Here you will find 15 point defects in crystals that contain selenium with their change in volume per atom, distance to the site's neighbours and maximum gap near the Fermi level, each value calculated using PBE+D3(BJ) as implemented in the unnamed plane-wave code.

| crystal | crystal structure | defect | change in volume (%) | mean distance to neighbours (Å) | max. gap near the Fermi level (eV) |
|---|---|---|---|---|---|
| BiSbSe3 | R3m | 25% Cd, −0.5% biaxial strain in the (0001) plane | -1.72 | 2.87 | 0.357 |
| MoSeS | P-6m2 | V-doped, cell of 24 atoms | -1.05 | 2.36 | 0.557 |
| AlInSe2 | Cm | 11.1% Zn | -0.90 | 2.61 | 1.014 |
| GaInSe2 | Pm | Zn-doped, cell of 32 atoms | -0.88 | 2.50 | 0.284 |
| Al8Se5S3 | P3m1 | Zn-doped, cell of 48 atoms | -0.71 | 2.45 | 0.622 |
| HfSe2 | CdI2 type | Cl-doped, cell of 27 atoms | -0.65 | 2.68 | 0.380 |
| Mo4Te3Se2S3 | Cm | 8.33% I | -0.23 | 2.79 | 0.553 |
| W3Se2S4 | Cm | 5% Cl | -0.01 | 2.48 | 0.841 |
| Al4Se3S | P3m1 | 11.1% As | -0.01 | 2.43 | 0.929 |
| Al2SeS | P-6m2 | As-doped, cell of 72 atoms | 0.01 | 2.42 | 0.878 |
| Ga4TeSe3 | P3m1 | 3.7% Cl | 0.07 | 2.58 | 0.347 |
| BiSbTeSe2 | R3m | Br-doped, cell of 35 atoms | 0.73 | 3.04 | 0.365 |
| WMoSeS3 | P3m1 | I-doped, cell of 24 atoms | 1.17 | 2.77 | 0.442 |
| Sb2Se3 | Pnma | I-doped, cell of 40 atoms | 1.82 | 3.14 | 0.755 |
| Sb2SeSI2 | P2_1/m | 25% Pb | 2.27 | 3.12 | 1.150 |

At 1.150 eV, Sb2SeSI2 with 25% Pb tops the table in maximum gap near the Fermi level, while Zn-doped GaInSe2 sits at the bottom with 0.284 eV. In this table the maximum gap near the Fermi level and the change in volume per atom show no clear relation to each other. Averaged over the 4 crystals that contain aluminium, the maximum gap near the Fermi level is 0.861 eV, compared with 0.548 eV for the rest.